Band gap and electron affinity of films that contain arsenic

The table lists 9 films that contain arsenic together with their band gap and electron affinity, as calculated with PBEsol in GPAW 26.7.0.

| crystal | crystal structure | film | band gap (eV) | electron affinity (eV) |
|---|---|---|---|---|
| GaInBiAs(11-20) | R3m | 8.8 Å | 0.580 | 3.9 |
| AlGa2SbAs2(010) | Imm2 | 4.1 Å | 1.068 | 3.9 |
| MgSiAs2(11-20) | P3m1 | 10.1 Å | 0.419 | 4.3 |
| Ga3InAs4(010) | Cm | 10.2 Å | 1.068 | 4.0 |
| Ga2InAs3(100) | Imm2 | 10.2 Å | 0.741 | 4.2 |
| Al5AsP4(100) | I-4 | 13.1 Å | 0.357 | 4.8 |
| Tl3AsSe3(11-20) | R3m | 9.7 Å | 1.026 | 3.6 |
| Al2AsP(11-20) | P3m1 | 3.9 Å | 2.042 | 3.8 |
| InAs(10-10) | wurtzite | 11.2 Å | 0.575 | 4.3 |

The band gap ranges from 0.357 eV for Al5AsP4(100) up to 2.042 eV for Al2AsP(11-20). As a rough rule here, the larger the electron affinity, the smaller the band gap. AlGa2SbAs2(010) and Tl3AsSe3(11-20) go against this. The electron affinity of AlGa2SbAs2(010) is larger (3.9 eV versus 3.6 eV), but its band gap, 1.068 eV, is larger than the 1.026 eV of Tl3AsSe3(11-20).